# Table of ionisation energy and minimum direct gap for single layers

For 15 single layers, the table gives the ionisation energy and minimum direct gap as calculated with MS2 in GPAW. Before these calculations, we relax the crystal structures with PBEsol.

\begin{tabular}{lrr}
\hline
crystal & ionisation energy (eV) & minimum direct gap (eV) \\
\hline
MgZnCl4 & 8.1 & 5.505 \\
MgHgCl4 & 7.8 & 3.332 \\
MgBr2 & 7.7 & 5.803 \\
Zr3SeS5 & 6.5 & 1.813 \\
TiSe2 & 6.3 & 1.057 \\
MoS2 & 6.1 & 1.795 \\
GeO & 5.9 & 2.428 \\
SnO & 5.8 & 3.413 \\
ZrHf3Se7S & 5.8 & 0.687 \\
Bi2Te3 & 5.5 & 1.298 \\
MoSe2 & 5.5 & 1.570 \\
CdSe & 5.2 & 1.938 \\
MoTe2 & 5.0 & 1.216 \\
As & 4.3 & 0.691 \\
SnSe & 4.2 & 0.821 \\
\hline
\end{tabular}

The ionisation energy and the minimum direct gap mostly go up together in this table. TiSe2 and CdSe break the tendency. The ionisation energy is higher for TiSe2 (6.3 eV, against 5.2 eV), while the minimum direct gap is smaller for TiSe2 (1.057 eV, against 1.938 eV).